**Band gap and electron affinity across a set of films that contain tellurium**

We have now calculated the band gap and electron affinity for 14 films that contain tellurium, using LDA in SIESTA 5.4.2, and the results are collected in the table. The crystal structures were relaxed beforehand with PBE.

| crystal | crystal structure | film | band gap (eV) | electron affinity (eV) |
|---|---|---|---|---|
| Rb2TeCl6(111) | Fm-3m | 6.1 Å | 2.66 | 3.623 |
| Zn5TeSe4(100) | I-4m2 | 8.3 Å | 1.67 | 3.893 |
| SnTe(110) | rock salt | 9.0 Å | 0.60 | 4.126 |
| MgCd3HgTe5(100) | Imm2 | 4.7 Å | 1.89 | 3.656 |
| MgCd2Te3(11-20) | P3m1 | 7.0 Å | 1.76 | 3.856 |
| ZnHg2Te2Se(100) | I-4m2 | 9.0 Å | 0.85 | 4.532 |
| Pb6Te2SeS3(110) | P2/m | 3.8 Å | 0.28 | 4.001 |
| ZnCd4Te5(100) | Imm2 | 6.9 Å | 1.57 | 3.842 |
| HgTe(10-10) | P3_221 | 6.9 Å | 0.83 | 4.135 |
| Cd2HgTe2Se(010) | Imm2 | 4.6 Å | 1.69 | 3.814 |
| Zn3Cd3TeSe3S2(10-10) | P31m | 6.3 Å | 2.08 | 3.845 |
| Bi2Sb2Te5Se(010) | Cm | 6.4 Å | 0.41 | 4.537 |
| Zn2Hg3Te3Se2(11-20) | R3m | 8.9 Å | 1.10 | 4.300 |
| InAuTe2(11-20) | P3m1 | 6.9 Å | 0.80 | 4.354 |

Rb2TeCl6(111) comes out on top for band gap with 2.66 eV, while Pb6Te2SeS3(110) sits at the bottom with 0.28 eV. As a rough rule here, the larger the electron affinity, the smaller the band gap. ZnHg2Te2Se(100) and Pb6Te2SeS3(110) go against this. The electron affinity of ZnHg2Te2Se(100) is larger (4.532 eV versus 4.001 eV), but its band gap, 0.85 eV, is larger than the 0.28 eV of Pb6Te2SeS3(110). If we take only the 5 crystals that contain cadmium, their mean band gap is 1.80 eV, while the rest of the table averages 1.02 eV.